# Point defects in crystals that contain calcium: distance to the site's neighbours and substitution energy

Here are 9 point defects in crystals that contain calcium, each with its distance to the site's neighbours and substitution energy. None of these numbers is measured. They come from SevenNet-0 calculations that I ran in SevenNet 0.13.0.

| crystal | crystal structure | defect | mean distance to neighbours (Å) | substitution energy (eV) |
|---|---|---|---|---|
| Ca3PbO | Pm-3m | N-doped, cell of 35 atoms | 2.4273 | 3.6 |
| CaAlSi | P-6m2 | Sn-doped, cell of 24 atoms | 2.6002 | 0.3 |
| CaSe | rock salt | Te-doped, cell of 32 atoms | 3.0727 | 0.9 |
| CaSi2 | R-3m | Sc-doped, cell of 24 atoms | 2.9055 | -0.1 |
| CaPd2Ge2 | I4/mmm | Sn-doped, cell of 25 atoms | 2.7107 | 0.2 |
| SrCa4O5 | C2/m | S-doped, cell of 30 atoms | 2.6712 | 3.0 |
| Ca2Mg3Si | R-3m | Ga-doped, cell of 24 atoms | 2.9929 | -0.2 |
| Ca3PbF8 | P4/mmm | Au-doped, cell of 48 atoms | 2.5257 | 4.8 |
| Ca3SnO | Pm-3m | H-doped, cell of 35 atoms | 2.5415 | 5.1 |

- As a rule of thumb, the substitution energy and the distance to the site's neighbours pull in opposite directions here: where the substitution energy is higher, the distance to the site's neighbours tends to be smaller.
- Te-doped CaSe and Sc-doped CaSi2 break the pattern. With 0.9 eV, Te-doped CaSe has the higher substitution energy (against -0.1 eV for Sc-doped CaSi2), while its distance to the site's neighbours of 3.0727 Å is larger than the 2.9055 Å of Sc-doped CaSi2.
- The 3 crystals that contain silicon average 0.0 eV in substitution energy. The remaining ones average 2.9 eV.
- Of all the crystals in the table, H-doped Ca3SnO has the highest substitution energy, 5.1 eV. The lowest substitution energy, -0.2 eV, belongs to Ga-doped Ca2Mg3Si.

Each defect is neutral, and its energy is given for atoms exchanged with the pure elements.